Below are calculated values of effective electron mass, minimum direct gap and formation energy for 13 crystals of space group Pnma. The calculations used r2SCAN in the unnamed plane-wave code. Mean atomic masses are taken from the formulas.

```
crystal,electron mass (mₑ),mean atomic mass (u),minimum direct gap (eV),formation energy (eV/atom)
CuAsS2,0.4,50.65,0.4,-0.24
SnSeO5,0.3,39.67,0.5,-0.94
Ag3PO4,0.4,52.32,0.6,-1.22
TlAgTe,0.2,146.62,1.0,-0.26
Ca3GeS,1.0,44.98,1.0,-1.34
LaInSe3,0.5,98.13,1.3,-1.49
SnSO5,0.4,32.97,1.5,-1.40
Ag2HIO,0.3,71.93,1.9,-0.47
SrZnO2,0.3,46.25,2.8,-2.32
ScTa3O9,1.1,56.29,3.2,-3.20
Na3PO4,0.5,20.49,4.5,-2.35
HfSO5,0.9,41.51,4.8,-2.43
Li3PO4,0.6,14.47,6.7,-2.59
```

In this table, the minimum direct gap tends to be smaller where the formation energy is higher. Ag2HIO and Ca3GeS do not fit the tendency. The formation energy is −0.47 eV/atom for Ag2HIO and −1.34 eV/atom for Ca3GeS. The minimum direct gap is 1.9 eV for Ag2HIO and 1.0 eV for Ca3GeS, so the minimum direct gap of Ag2HIO is larger.

Split the table into the 3 crystals that contain phosphorus and the rest. The mean minimum direct gap is 3.9 eV for the first group and 1.8 eV for the second. The minimum direct gap is largest for Li3PO4, with 6.7 eV. It is smallest for CuAsS2, with 0.4 eV.